## Bulk modulus, shear modulus and transverse speed of sound of crystals of space group Imm2 that contain sulfur

The table lists bulk modulus, shear modulus and transverse speed of sound for 9 crystals of space group Imm2 that contain sulfur, calculated with SevenNet-l3i5 in SevenNet.

```
crystal	bulk modulus (GPa)	shear modulus (GPa)	transverse speed of sound (km/s)
AlW2Mo2S8	87.3	24	2.022
Zn5TeSe2S2	59.1	23	2.164
ZnCdHgS3	56.3	17	1.776
CdHg4S5	50.4	14	1.465
Mg2Hg3S5	46.6	15	1.685
Mg5TeSe2S2	44.8	18	2.442
Cd7Te2Se2S3	44.5	14	1.645
Hg5TeSe2S2	41.8	13	1.304
MoSnTe2S2	16.2	6	1.116
```

The highest bulk modulus in the table belongs to AlW2Mo2S8 (87.3 GPa), the lowest to MoSnTe2S2 (16.2 GPa). Crystals with a higher bulk modulus tend to have a higher shear modulus as well, though not in every case.

The tendency does not hold for CdHg4S5 and Mg5TeSe2S2. Although the bulk modulus of CdHg4S5 is higher (50.4 GPa compared with 44.8 GPa), its shear modulus of 14 GPa is lower than the 18 GPa of Mg5TeSe2S2. Among the 5 crystals that contain tellurium, the bulk modulus averages 41.3 GPa. For the remaining crystals, the average is 60.1 GPa. It should be kept in mind that these calculations say nothing about whether each crystal can actually be made. Some of them are known only on paper.